This table covers 6 crystals that contain indium. Their density, transverse speed of sound and elastic constant C13 were obtained from calculations with MACE-MPA-0+D3(BJ) in MACE.

```
crystal            density (g/cm³)  transverse speed of sound (km/s)  C13 (GPa)
ScAlIn2O6 (P-6m2)             5.48                               3.6     103.85
ScGa2InO6 (R3)                5.98                               3.5     101.51
Y2GaInO6 (P-6m2)              5.63                               3.3     131.14
LiInS2 (R-3m)                 4.26                               3.1      32.80
AlGaIn2S6 (P-6m2)             4.18                               2.8      53.32
AlGaInSb3 (P3m1)              5.21                               2.1      30.51
```

ScAlIn2O6 shows the highest transverse speed of sound in the table (3.6 km/s), while AlGaInSb3 shows the lowest transverse speed of sound (2.1 km/s). The elastic constant C13 and the transverse speed of sound tend to rise together in this table.

Take Y2GaInO6 and ScAlIn2O6. The elastic constant C13 of Y2GaInO6 is higher, 131.14 GPa against 103.85 GPa, but its transverse speed of sound, 3.3 km/s, is lower than that of ScAlIn2O6, 3.6 km/s. The 3 crystals that contain oxygen have a mean transverse speed of sound of 3.5 km/s. For the others, the mean is 2.7 km/s.